Calculated formation energy and volume per atom of crystals that contain oxygen

For 12 crystals that contain oxygen, we calculated the formation energy and volume per atom with PBE+U, using VASP, and collect the results in the following table.

```json
[
  {"crystal": "Co2BiAsO6", "structure": "Cmcm", "formation energy (eV/atom)": -1.562, "volume per atom (Å³)": 13.7},
  {"crystal": "VAg2O2F", "structure": "P-1", "formation energy (eV/atom)": -1.564, "volume per atom (Å³)": 14.0},
  {"crystal": "VFe2Co3O8", "structure": "R-3m", "formation energy (eV/atom)": -1.713, "volume per atom (Å³)": 10.8},
  {"crystal": "Cs2Mn6O7", "structure": "P4_2/mnm", "formation energy (eV/atom)": -1.823, "volume per atom (Å³)": 15.9},
  {"crystal": "CrFeBi2O6", "structure": "R3", "formation energy (eV/atom)": -1.829, "volume per atom (Å³)": 12.7},
  {"crystal": "MnZn7Ge4O16", "structure": "P-1", "formation energy (eV/atom)": -1.919, "volume per atom (Å³)": 12.1},
  {"crystal": "V2S3O10", "structure": "C2/c", "formation energy (eV/atom)": -1.948, "volume per atom (Å³)": 12.6},
  {"crystal": "CrMoBiO6", "structure": "P4_2nm", "formation energy (eV/atom)": -1.966, "volume per atom (Å³)": 12.7},
  {"crystal": "SrFeGe2O6", "structure": "C2/c", "formation energy (eV/atom)": -2.336, "volume per atom (Å³)": 13.3},
  {"crystal": "Sr3VGaO7", "structure": "I4mm", "formation energy (eV/atom)": -2.832, "volume per atom (Å³)": 13.2},
  {"crystal": "Er2Mn2O7", "structure": "Fd-3m", "formation energy (eV/atom)": -2.922, "volume per atom (Å³)": 11.2},
  {"crystal": "Ba2ZrMnO6", "structure": "Fm-3m", "formation energy (eV/atom)": -3.099, "volume per atom (Å³)": 13.5}
]
```

No clear trend links the volume per atom to the formation energy in this table. Averaged over the 4 crystals that contain manganese, the formation energy is -2.441 eV/atom. For the others, the mean is -1.969 eV/atom. Not all of these crystals are necessarily possible to make. Calculations like these cannot settle that, and some are known only on paper.